**Crystals that contain iodine: density and volume per atom**

For 14 crystals that contain iodine I calculated density and volume per atom with PBEsol. The runs were done in VASP, and the results are in the table. The average atomic mass column is taken from the chemical formula, not computed.

\begin{tabular}{lrrrr}
\hline
crystal & structure & mean atomic mass (u) & density (g/cm³) & volume per atom (Å³) \\
\hline
LuIO & P4/nmm & 105.96 & 7.79 & 22.6 \\
CuI & rock salt & 95.22 & 7.21 & 21.9 \\
CuI & CsCl type & 95.22 & 7.03 & 22.5 \\
BiTeI & P3m1 & 154.49 & 6.88 & 37.3 \\
Li2AuI3 & P-3m1 & 98.59 & 6.26 & 26.1 \\
CdI2 & P-3m1 & 122.07 & 5.36 & 37.8 \\
YI & P-3m1 & 107.90 & 5.25 & 34.1 \\
CaBI5 & P4/mmm & 97.91 & 4.98 & 32.6 \\
ZnSnI6 & Fm-3m & 118.19 & 4.23 & 46.4 \\
PbTeI6 & Fm-3m & 137.03 & 4.15 & 54.8 \\
CsI & rock salt & 129.91 & 3.86 & 55.9 \\
MgI & P4/nmm & 75.60 & 3.76 & 33.4 \\
K2ZnI4 & P4/mmm & 93.03 & 3.64 & 42.5 \\
NaI & R3m & 74.95 & 2.84 & 43.9 \\
\hline
\end{tabular}

As density goes up, volume per atom mostly goes down: entries with a higher density usually show a smaller volume per atom. Compare BiTeI with CaBI5: density 6.88 g/cm³ against 4.98 g/cm³, so BiTeI has the higher density. Its volume per atom, 37.3 Å³, is still larger than the 32.6 Å³ of CaBI5. The mean atomic mass explains it. BiTeI averages 154.49 u per atom and CaBI5 averages 97.91 u. That is enough to make BiTeI the denser of the two despite its larger volume per atom. CdI2 and MgI are another exception: CdI2 has the higher density (5.36 g/cm³ against 3.76 g/cm³), yet its volume per atom is larger (37.8 Å³ against 33.4 Å³). CdI2 has the larger volume per atom but is still denser than MgI, because its atoms are heavier on average: 122.07 u against 75.60 u. Density is mean atomic mass over volume per atom, and the mass difference outweighs the volume difference. The density of LuIO is the highest in the set (7.79 g/cm³), and that of NaI is the lowest (2.84 g/cm³).